**Calculated density of states near the Fermi level and maximum atomic spin moment of aluminium vacancies**

The table below lists the density of states near the Fermi level and maximum atomic spin moment of 8 aluminium vacancies. All values were calculated with PBEsol using the unnamed code.

```
crystal     crystal structure                                       defect  DOS within 0.4 eV of the Fermi level (states/eV per atom)  max. spin moment of an atom (μB)
Sr2AlMoO6               Fm-3m                 Al vacancy, cell of 39 atoms                                                       0.17                             0.096
Ti2Al3Co                 Pmm2   Al vacancy (site 5 of 6), cell of 47 atoms                                                       0.77                             0.819
NbAlCo2               Heusler                 Al vacancy, cell of 31 atoms                                                       0.57                             0.939
ThCr4Al8               I4/mmm  Al vacancy (12-fold site), cell of 25 atoms                                                       0.83                             1.027
Al5Fe3                 P4/mmm   Al vacancy (site 3 of 3), cell of 31 atoms                                                       0.78                             1.196
AlCoCu2                  R-3m                 Al vacancy, cell of 35 atoms                                                       0.68                             1.635
Al2NiO4                spinel                 Al vacancy, cell of 27 atoms                                                       0.30                             1.713
MnAl2FeRh4             P4/mmm   Al vacancy (site 1 of 2), cell of 31 atoms                                                       0.53                             3.392
```

The density of states near the Fermi level and the maximum atomic spin moment do not appear to be related in any clear way for the crystals listed here. At one end of the range lies the Al vacancy in MnAl2FeRh4, with a maximum atomic spin moment of 3.392 μB, and at the other end lies the Al vacancy in Sr2AlMoO6, with a maximum atomic spin moment of 0.096 μB.